Computed outward shift of the neighbours and maximum shift of a host atom for point defects in crystals that contain thallium

Using PBEsol as implemented in VASP, we computed the outward shift of the neighbours and maximum shift of a host atom of 12 point defects in crystals that contain thallium. The table below summarizes these values.

```
crystal     crystal structure                                                                         defect  mean outward shift of neighbours (Å)  max. shift of a host atom (Å)
TlAgGeF6                F-43m                                            Ge-on-Ag antisite, cell of 36 atoms                                 -0.09                          0.122
TlNi2Se2               I4/mmm                                            Se-on-Tl antisite, cell of 25 atoms                                 -0.07                          0.201
Ti3TlC                  Pm-3m                                                    C vacancy, cell of 34 atoms                                 -0.04                          0.039
LaTlSe2                  R-3m                                            Se-on-Tl antisite, cell of 28 atoms                                  0.00                          0.033
Y3TlC                   Pm-3m                                             Y-on-Tl antisite, cell of 40 atoms                                  0.06                          0.057
TlBiSe2                  R-3m  Tl-on-Se antisite, +1.2% biaxial strain in the (0001) plane, cell of 28 atoms                                  0.07                          0.144
Tl3IBr2                 P-6m2                            Tl vacancy (next to 3 Br and 3 I), cell of 23 atoms                                  0.09                          0.320
GaTlAsP                   R3m                                            As-on-Ga antisite, cell of 28 atoms                                  0.10                          0.192
Tl3SbS3                   R3m                                             Sb-on-S antisite, cell of 28 atoms                                  0.11                          0.514
TlMo3Te3               P6_3/m                                            Te-on-Mo antisite, cell of 28 atoms                                  0.15                          0.483
Na4TlBrCl4               R-3m                                    Cl vacancy (next to 6 Na), cell of 29 atoms                                  0.22                          0.321
TlNi2S2                I4/mmm                                            Tl-on-Ni antisite, cell of 25 atoms                                  0.46                          0.457
```

Of all the entries, the Tl-on-Ni antisite in TlNi2S2 reaches the largest outward shift of the neighbours, 0.46 Å, whereas the Ge-on-Ag antisite in TlAgGeF6 shows the smallest, -0.09 Å. As a rule, though not without exceptions, a larger outward shift of the neighbours goes along with a larger maximum shift of a host atom in this set. An exception is the Se-on-Tl antisite in LaTlSe2: its outward shift of the neighbours is larger than that of the Ge-on-Ag antisite in TlAgGeF6 (0.00 Å against -0.09 Å), yet its maximum shift of a host atom is smaller (0.033 Å against 0.122 Å).